The following 20 crystals of four elements are listed with their minimum optical phonon frequency, mean nearest-neighbour distance and maximum zone-centre phonon frequency without LO shift, as calculated in UPET with PET-OMat-S. Mean atomic mass: from the formula, not from the calculations.

| crystal | structure | min. optical phonon at Γ (cm⁻¹) | mean nearest-neighbour distance (Å) | max. phonon at Γ, no LO shift (cm⁻¹) | mean atomic mass (u) |
|---|---|---|---|---|---|
| Sc3CoBC3 | Cm | 199.19 | 1.8819 | 1082.6 | 30.08 |
| ZrHfV2Si4 | Pm | 135.30 | 2.5088 | 429.9 | 60.49 |
| Ti2NiRuSi2 | P2_1/m | 109.48 | 2.4370 | 416.6 | 51.94 |
| NbMo3Si3Ge | Pm | 99.44 | 2.5266 | 417.0 | 67.21 |
| Pd2PtWSi4 | Pm | 79.51 | 2.4930 | 385.0 | 88.01 |
| Mg2CdCoO4 | Pm | 77.47 | 2.0120 | 568.0 | 35.49 |
| CoPdSi2Ge2 | R-3m | 76.80 | 2.3988 | 316.6 | 61.13 |
| Y2MgCdNi | Cmmm | 62.21 | 2.8377 | 210.0 | 74.64 |
| TiNbAl2Pt4 | P4/mmm | 40.68 | 2.7605 | 312.5 | 121.88 |
| SrZnCuGe2 | I-4m2 | 38.40 | 2.7025 | 206.9 | 72.36 |
| In4SbAsP2 | Pm | 33.31 | 2.6316 | 282.9 | 89.74 |
| Cs2MoBr3Cl3 | R3m | 28.86 | 2.7715 | 299.4 | 78.65 |
| Zn2SnSbP | P4mm | 24.80 | 2.7070 | 199.8 | 80.44 |
| Ca2NbFeO6 | Amm2 | -38.85 | 2.0428 | 752.1 | 32.49 |
| La2InNiSb4 | P-4m2 | -62.41 | 3.0371 | 159.5 | 117.30 |
| Ca2Zr2S3O3 | Fmm2 | -98.42 | 2.2656 | 686.6 | 40.68 |
| HfAl2WN4 | P3m1 | -132.55 | 2.0946 | 749.5 | 59.04 |
| Sc2MoN2O2 | P-6m2 | -141.56 | 2.1183 | 642.4 | 35.12 |
| LuScGa6N8 | C2/m | -158.75 | 2.0879 | 681.1 | 46.89 |
| ScInBN3 | P-3m1 | -415.75 | 1.7403 | 1048.4 | 35.43 |

Mean nearest-neighbour distance and maximum zone-centre phonon frequency without LO shift tend to move in opposite directions: where mean nearest-neighbour distance is larger, maximum zone-centre phonon frequency without LO shift is mostly lower. One exception: ZrHfV2Si4, with mean nearest-neighbour distance 2.5088 Å, has a maximum zone-centre phonon frequency without LO shift of 429.9 cm⁻¹, while CoPdSi2Ge2, with mean nearest-neighbour distance 2.3988 Å, has 316.6 cm⁻¹. So ZrHfV2Si4 has the larger mean nearest-neighbour distance but its maximum zone-centre phonon frequency without LO shift is higher.

Crystals that contain scandium (4 of them) average 863.6 cm⁻¹ in maximum zone-centre phonon frequency without LO shift. The remaining crystals average 399.5 cm⁻¹. Maximum zone-centre phonon frequency without LO shift ranges from 159.5 cm⁻¹ for La2InNiSb4 to 1082.6 cm⁻¹ for Sc3CoBC3. Negative entries in the table denote imaginary phonon frequencies. An imaginary frequency means the structure is not stable in this form.